With PBE+D3(BJ) in the unnamed code, the density and mean nearest-neighbour distance were calculated for 11 crystals of two elements. The table collects the results. The column for mean atomic mass comes straight from the formula of each crystal, not from the calculations.

| crystal | density (g/cm³) | mean atomic mass (u) | mean nearest-neighbour distance (Å) |
|---|---|---|---|
| KP3 (I4/mcm) | 1.210 | 33 | 2.476 |
| ZrCl4 (P2/c) | 2.783 | 47 | 2.396 |
| SiC (wurtzite) | 3.238 | 20 | 1.880 |
| V2O5 (P-1) | 3.246 | 26 | 1.673 |
| InS (P-6m2) | 4.651 | 73 | 2.534 |
| NbS2 (CdI2 type) | 4.751 | 52 | 2.469 |
| PbI2 (CdI2 type) | 6.101 | 154 | 3.240 |
| NbSe2 (CdI2 type) | 6.695 | 84 | 2.597 |
| In2O3 (Fdd2) | 7.382 | 56 | 2.127 |
| NbTe2 (CdI2 type) | 7.676 | 116 | 2.789 |
| AuBi (P4/mmm) | 14.558 | 203 | 3.110 |

Sorting by mean atomic mass brings out a trend: the mean nearest-neighbour distance is mostly larger where the mean atomic mass is higher, even if not in every case. Against this tendency, In2O3 has a higher mean atomic mass than KP3 (56 u against 33 u) but a smaller mean nearest-neighbour distance (2.127 Å against 2.476 Å). At the top end of the mean nearest-neighbour distance range stands PbI2 with 3.240 Å. The bottom end is V2O5 with 1.673 Å.